The table below lists the formation energy and net spin moment per atom of 10 crystals of three elements, which I calculated with PBE in SIESTA 5.4.2. I have included the mean atomic mass, but it was not calculated in the same sense as the other columns. It comes from the formula alone.

```
crystal    structure  formation energy (eV/atom)  net moment per atom (μB)  mean atomic mass (u)
NiPdPt2         Pmmm                      −0.040                       0.4                 138.8
CoNiPt2         Pmmm                      −0.094                       0.8                 126.9
MnHgS2         P-4m2                      −0.563                       1.2                  79.9
Cs2MnS2         Ibam                      −1.202                       1.0                  77.0
Nb2MnFe       P4/mmm                      −0.078                       0.2                  74.1
CoNiMo          I4mm                       0.076                       0.4                  71.2
Co3Ni3Cu2       R-3m                       0.161                       0.9                  60.0
ZnFe2Co       P4/mmm                      −0.032                       1.7                  59.0
Mn6FeNi7      P4/mmm                      −0.063                       2.2                  56.9
TiVO4         Pmc2_1                      −2.736                       0.2                  27.1
```

If I average the net spin moment per atom over the 3 crystals that contain iron, I get 1.4 μB. For the rest the mean is 0.7 μB. A plot of formation energy against net spin moment per atom for these crystals would show no clear trend.